**Calculated effective hole mass and band gap of crystals that contain scandium**

The table lists the effective hole mass and band gap of 15 crystals that contain scandium, calculated with LAK in VASP. Before these calculations, the structures had been relaxed using PBEsol.

```
crystal	structure	hole mass (mₑ)	band gap (eV)
Sc2AlIn2N5	R3m	0.60	1.68
Y2Sc2AlN5	Cm	0.61	1.08
KScTi2O6	Pmm2	2.23	3.61
Sc3AlN4	I4/mmm	0.37	0.99
Y2ScAlN4	C2/m	0.46	0.92
ScAlO3	cubic perovskite	0.67	1.92
ScGaN2	R-3m	0.68	2.13
ScGaInN3	P3m1	0.69	2.39
ScInN2	Pmmn	0.60	2.47
Sc2AlN3	Imm2	2.09	3.00
ScGaO3	P6_3/mmc	1.12	3.82
ScAl2InO6	P-3m1	1.62	3.90
ScAl2GaN4	P-42m	2.10	3.89
ScAlO3	R3c	1.13	5.53
ScInN2	R3m	0.96	1.98
```

The effective hole mass ranges from 0.37 mₑ for Sc3AlN4 to 2.23 mₑ for KScTi2O6. On the whole, the effective hole mass increases with the band gap, though the trend admits exceptions. One departure from the trend concerns ScAlO3 (R3c) and KScTi2O6. The band gap is 5.53 eV for ScAlO3 (R3c) and 3.61 eV for KScTi2O6, while the effective hole mass is 1.13 mₑ and 2.23 mₑ respectively, so the effective hole mass of ScAlO3 (R3c) is smaller. ScGaO3 and ScAl2GaN4 have nearly the same band gap (3.82 eV and 3.89 eV) but clearly different values of the effective hole mass, at 1.12 mₑ and 2.10 mₑ.